Point defects in crystals that contain germanium: maximum gap near the Fermi level and outward shift of the neighbours

Values of maximum gap near the Fermi level and outward shift of the neighbours for 17 point defects in crystals that contain germanium are given below. They were computed with VASP 6.6.1 using PBE.

```
crystal      crystal structure                                                       defect  max. gap near the Fermi level (eV)  mean outward shift of neighbours (Å)
Si2GeO6                     C2                    O vacancy (site 1 of 3), cell of 35 atoms                                4.48                                 -0.29
ZrHfGe2O8                  I-4            Hf-on-Ge antisite (site 1 of 2), cell of 24 atoms                                4.02                                  0.17
Si5GeN8                     Pm            Ge-on-Si antisite (site 2 of 5), cell of 28 atoms                                3.89                                  0.08
Si3GeO8                   Cmmm            Ge-on-Si antisite (site 1 of 2), cell of 24 atoms                                3.42                                  0.07
SiGeN2O                     Cm                   O vacancy (next to 2 Si), cell of 29 atoms                                3.37                                 -0.23
Mg2SiGeO6                   R3                    O vacancy (site 2 of 2), cell of 39 atoms                                3.24                                  0.00
SiGeO4                     I-4                                 Si vacancy, cell of 29 atoms                                3.11                                 -0.25
LiNbGeO5                  Pnma                    O vacancy (site 1 of 4), cell of 31 atoms                                2.77                                 -0.38
Si3Ge3N8                  Imm2            Ge-on-Si antisite (6-fold site), cell of 28 atoms                                2.07                                  0.07
SiGeSnN4                    Pm            Si-on-Ge antisite (site 2 of 2), cell of 28 atoms                                1.57                                 -0.09
SiGeSn2O8                 C2/m    O vacancy (next to 1 Ge, 1 Si and 1 Sn), cell of 35 atoms                                1.55                                 -0.11
GeSnO4                    Pnc2          O vacancy (next to 2 Ge and 1 Sn), cell of 23 atoms                                1.20                                 -0.03
Zr2HfGeS8                P-42m                    S vacancy (3-fold site), cell of 23 atoms                                0.91                                  0.09
GeSb2Te2Se2                  –                   Sb-on-Ge antisite, sheet, cell of 28 atoms                                0.69                                  0.11
Ge3N4                     P31c                    N vacancy (site 1 of 4), cell of 27 atoms                                0.57                                 -0.09
GePbO4                    Cmmm                    O vacancy (4-fold site), cell of 23 atoms                                0.45                                 -0.19
Si4Ge3Sn3                  R3m  Si-on-Ge antisite (next to 1 Ge and 3 Si), cell of 30 atoms                                0.23                                 -0.05
```

Maximum gap near the Fermi level ranges from 0.23 eV for the Si-on-Ge antisite in Si4Ge3Sn3 to 4.48 eV for the O vacancy in Si2GeO6. The values of outward shift of the neighbours give no clear indication of maximum gap near the Fermi level here. The 4 crystals that contain tin have a mean maximum gap near the Fermi level of 1.14 eV. For the others, the mean is 2.54 eV.